## Results for films with (111) faces: work function and surface energy

Calculated quantities: work function and surface energy. Set: 12 films with (111) faces. Method: PBEsol. Program: Quantum ESPRESSO.

| crystal | crystal structure | film | work function (eV) | surface energy (J/m²) |
|---|---|---|---|---|
| Ir(111) | fcc | 15.5 Å | 5.57 | 2.7 |
| NiAu3(111) | Cu3Au type | 4.6 Å | 5.49 | 1.2 |
| Rh(111) | fcc | 19.7 Å | 5.30 | 2.4 |
| Cu(111) | fcc | 8.3 Å | 4.95 | 1.6 |
| Al3Rh(111) | Cu3Au type | 4.4 Å | 4.75 | 1.0 |
| ZnAg3(111) | Cu3Au type | 6.9 Å | 4.61 | 1.0 |
| ScPd3(111) | Cu3Au type | 6.8 Å | 4.59 | 1.8 |
| PdSb2(111) | Pa-3 | 11.2 Å | 4.41 | 1.0 |
| Al3Ag(111) | Cu3Au type | 9.3 Å | 4.13 | 0.7 |
| In2Pt(111) | antifluorite | 7.3 Å | 4.13 | 0.9 |
| In(111) | bcc | 6.4 Å | 4.01 | 0.5 |
| LiZn(111) | Fd-3m | 10.5 Å | 2.80 | 0.7 |

The data show a tendency for a larger work function to go with a higher surface energy. Compare NiAu3(111) (work function 5.49 eV, surface energy 1.2 J/m²) with ScPd3(111) (work function 4.59 eV, surface energy 1.8 J/m²). Here the crystal with the larger work function has the lower surface energy.

Work function ranges from 2.80 eV for LiZn(111) to 5.57 eV for Ir(111). Ir(111) and NiAu3(111) have nearly the same work function (5.57 eV and 5.49 eV) but clearly different surface energies (2.7 J/m² and 1.2 J/m²).